**The mean nearest-neighbour distance, formation energy, elastic constant C13 and bulk modulus of crystals that contain sulfur from calculation**

Collected below are the mean nearest-neighbour distance, formation energy, elastic constant C13 and bulk modulus of 12 crystals that contain sulfur, obtained from MACE-MPA-0+D3(BJ) calculations carried out with MACE.

| crystal | structure | mean nearest-neighbour distance (Å) | formation energy (eV/atom) | C13 (GPa) | bulk modulus (GPa) |
|---|---|---|---|---|---|
| Mg2Al2Te2S3 | P-3m1 | 2.42 | -1.05 | 15.1 | 39.9 |
| Sn4SeS7 | P3m1 | 2.58 | -0.53 | 11.6 | 39.5 |
| Al8Te2Se3S3 | P3m1 | 2.45 | -0.62 | 14.7 | 26.0 |
| KYS2 | R-3m | 2.85 | -2.04 | 26.8 | 46.2 |
| Hf2TiSe3S3 | P3m1 | 2.54 | -1.44 | 9.6 | 40.4 |
| CdHg4S5 | I-4m2 | 2.56 | -0.30 | 51.8 | 55.6 |
| In2SeS | P6_3mc | 2.60 | -0.55 | 15.1 | 35.3 |
| Mg2Pb3SeS4 | R3m | 2.79 | -0.93 | 47.8 | 60.6 |
| Sn2SeS3 | P3m1 | 2.60 | -0.51 | 8.9 | 37.8 |
| Al2GaInS6 | R3 | 2.39 | -0.89 | 59.3 | 96.2 |
| LaYS3 | P3m1 | 2.78 | -2.20 | 58.0 | 67.4 |
| BaSrSO | P4/mmm | 2.86 | -2.37 | 19.6 | 54.6 |

Within this set, Al2GaInS6 shows the highest elastic constant C13 and Sn2SeS3 the lowest. A higher elastic constant C13 generally goes along with a higher bulk modulus in this table.

The tendency is not without exceptions. Thus In2SeS has a higher elastic constant C13 than Hf2TiSe3S3 (15.1 GPa against 9.6 GPa), yet its bulk modulus is lower: 35.3 GPa compared with 40.4 GPa. Another departure concerns Al8Te2Se3S3, whose elastic constant C13 of 14.7 GPa is higher than the 8.9 GPa of Sn2SeS3. Even so, the bulk modulus of Al8Te2Se3S3 (26.0 GPa) is lower than that of Sn2SeS3 (37.8 GPa). Splitting the table, one finds a mean elastic constant C13 of 17.9 GPa among the 6 crystals that contain selenium and of 38.4 GPa among the others.